Band gap, ionisation energy and electron affinity, films that contain oxygen

This table gives 10 films that contain oxygen with their band gap, ionisation energy and electron affinity, calculated in GPAW with PBE0@PBE. The input structures are PBE relaxed structures.

| crystal | crystal structure | film | band gap (eV) | ionisation energy (eV) | electron affinity (eV) |
|---|---|---|---|---|---|
| GeO2(010) | Pbcn | 5.4 Å | 3.9 | 9.5 | 5.57 |
| SiO2(110) | I-4 | 18.8 Å | 6.4 | 9.9 | 3.48 |
| NbSi2BiO8(100) | I-4m2 | 6.9 Å | 4.5 | 7.9 | 3.46 |
| NaSbO3(10-11) | R-3 | 4.5 Å | 4.8 | 8.1 | 3.36 |
| SiGeN2O(100) | P2_1 | 14.5 Å | 5.1 | 8.1 | 3.02 |
| Ta2O5(010) | Cmmm | 6.6 Å | 4.4 | 7.2 | 2.84 |
| SrMoO4(001) | I4_1/a | 12.2 Å | 6.2 | 8.8 | 2.57 |
| MgO(110) | rock salt | 12.0 Å | 4.4 | 6.4 | 2.01 |
| HfO2(100) | P4_2/nmc | 10.8 Å | 6.4 | 7.5 | 1.13 |
| Li2CO3(001) | C2/c | 5.8 Å | 7.4 | 7.8 | 0.46 |

The electron affinity of GeO2(010), 5.57 eV, is the largest in the table. That of Li2CO3(001), 0.46 eV, is the smallest. Crystals with a higher ionisation energy mostly have a larger electron affinity, with some exceptions. SrMoO4(001) and NbSi2BiO8(100) go against this: SrMoO4(001) has the higher ionisation energy (8.8 eV against 7.9 eV) but the smaller electron affinity (2.57 eV against 3.46 eV). Li2CO3(001) is another exception: its ionisation energy is higher than that of Ta2O5(010) (7.8 eV against 7.2 eV), yet its electron affinity is smaller (0.46 eV against 2.84 eV). For NbSi2BiO8(100) and Li2CO3(001), ionisation energy nearly matches (7.9 eV vs 7.8 eV), but electron affinity does not (3.46 eV vs 0.46 eV).